Crystals of space group I-4m2 that contain arsenic: density, band gap and lattice parameter a

For 9 crystals of space group I-4m2 that contain arsenic we computed the density, band gap and lattice parameter a at the TPSS level in VASP. The results are given in the following table. The mean atomic mass in the table comes straight from the formula, not from the calculations.

\begin{tabular}{lrrrr}
\hline
crystal & mean atomic mass (u) & density (g/cm³) & band gap (eV) & a (Å) \\
\hline
Ga3As2N5 & 43 & 5.393 & 0.0 & 3.3100 \\
AlGa2As2N & 55 & 4.878 & 0.0 & 3.7721 \\
AlGa2As2P & 58 & 4.305 & 1.4 & 3.9821 \\
Al2Ga3As5 & 64 & 4.550 & 1.0 & 4.0418 \\
AlGa2As3 & 65 & 4.650 & 0.9 & 4.0426 \\
Al2InAs3 & 66 & 4.350 & 1.1 & 4.1338 \\
AlGa2SbAs2 & 73 & 4.816 & 0.4 & 4.1530 \\
In3SbAs2 & 103 & 5.422 & 0.0 & 4.4780 \\
Bi2AsSeCl & 121 & 7.260 & 0.0 & 4.5725 \\
\hline
\end{tabular}

The order by lattice parameter a and the order by mean atomic mass match exactly for every crystal in the table.